# Films with (100) faces: minimum direct gap, surface energy, ionisation energy and electron affinity

This screening covers 13 films with (100) faces. For each crystal, the minimum direct gap, surface energy, ionisation energy and electron affinity were computed at the r2SCAN level using GPAW.

```
crystal,crystal structure,film,minimum direct gap (eV),surface energy (J/m²),ionisation energy (eV),electron affinity (eV)
K5Br2Cl3(100),C2/m,6.6 Å,3.941,0.4,5.55,1.608
YSc2In3N6(100),C2/m,20.9 Å,2.219,1.3,4.42,2.654
ZnSiN2(100),Pna2_1,5.2 Å,2.873,1.9,5.61,2.968
HfTiO4(100),I-4m2,7.8 Å,3.750,0.9,7.13,3.706
Al2PN(100),P-4m2,8.9 Å,1.607,1.1,4.91,3.938
Al2Ga3Sb5(100),Imm2,8.7 Å,0.965,0.6,4.92,3.951
In3As2P(100),I-4m2,8.5 Å,1.253,0.6,5.21,3.962
Ga2InSb3(100),I-4m2,8.8 Å,0.740,0.5,4.71,3.977
ZnCd2SeS2(100),I-4m2,8.1 Å,1.923,0.4,5.97,4.046
Au4IN(100),I-4m2,3.6 Å,0.176,0.5,4.47,4.306
RbAuI3(100),C2/m,17.6 Å,0.850,0.1,5.35,4.572
AlIn2As3(100),I-4m2,6.3 Å,1.086,0.7,5.23,4.610
CsAuBr3(100),I4/mmm,15.3 Å,1.157,0.1,6.40,5.249
```

Of all crystals listed, CsAuBr3(100) has the largest electron affinity (5.249 eV). K5Br2Cl3(100) has the smallest electron affinity (1.608 eV). Crystals with a larger electron affinity tend to have a smaller minimum direct gap. The trend is not strict.

An example against the trend is CsAuBr3(100). Its electron affinity of 5.249 eV exceeds the 3.977 eV of Ga2InSb3(100). Its minimum direct gap of 1.157 eV is nonetheless larger than that of Ga2InSb3(100), which is 0.740 eV. The mean electron affinity is 4.709 eV for the 3 crystals that contain gold. It is 3.542 eV for all other crystals listed.